Computed formation energy, mean nearest-neighbour distance and density in crystals of three elements

The following 18 crystals of three elements are listed with their formation energy, mean nearest-neighbour distance and density, as calculated with SevenNet-l3i5 in the program SevenNet. The column for mean atomic mass is derived from the formula rather than from the calculations.

| crystal | mean atomic mass (u) | formation energy (eV/atom) | mean nearest-neighbour distance (Å) | density (g/cm³) |
|---|---|---|---|---|
| Fe2PdPt5 (Fmmm) | 149.2 | -0.11 | 2.696 | 16.720 |
| Hf4CN3 (Pm-3m) | 96.0 | -1.64 | 2.282 | 13.419 |
| WMoN2 (P-6m2) | 77.0 | -0.23 | 2.168 | 12.230 |
| HgPtSi (half-Heusler) | 141.3 | -0.02 | 2.674 | 11.946 |
| AgAuSn2 (P3m1) | 135.6 | -0.10 | 2.861 | 9.429 |
| Co6NiPd (Pmn2_1) | 64.8 | 0.03 | 2.456 | 9.332 |
| Fe2CoNi (Heusler) | 57.3 | -0.07 | 2.408 | 8.858 |
| InCu5Sn2 (Pmm2) | 83.7 | 0.05 | 2.645 | 8.387 |
| SnPb3Te4 (Pm-3m) | 156.3 | -0.39 | 3.266 | 7.451 |
| Cr8B3C (P422) | 38.4 | -0.35 | 2.150 | 6.826 |
| Zn3Te2Se (P-3m1) | 88.4 | -0.25 | 2.792 | 6.536 |
| GeSn5N8 (Pm) | 55.6 | 0.23 | 2.003 | 5.588 |
| ZnGeAs2 (P-4m2) | 72.0 | -0.16 | 2.479 | 5.063 |
| LaNO4 (I4_1/amd) | 36.2 | -1.45 | 1.569 | 4.783 |
| Mg2Zn3O5 (Imm2) | 32.5 | -1.91 | 1.994 | 4.369 |
| ZrMoS8 (P422) | 44.4 | -0.51 | 2.248 | 3.732 |
| Mg3Te2Se (P6_3mc) | 67.8 | -0.99 | 2.704 | 3.540 |
| Al2GaP3 (P3m1) | 36.1 | -0.57 | 2.374 | 2.886 |

The mean nearest-neighbour distance generally follows the mean atomic mass. A higher mean atomic mass usually comes with a larger mean nearest-neighbour distance, though not in every case. One counterexample is Hf4CN3, whose mean atomic mass of 96.0 u is higher than that of Mg3Te2Se (67.8 u), although its mean nearest-neighbour distance, 2.282 Å, is smaller than the 2.704 Å of Mg3Te2Se. The largest mean nearest-neighbour distance in the table belongs to SnPb3Te4 (3.266 Å), the smallest to LaNO4 (1.569 Å).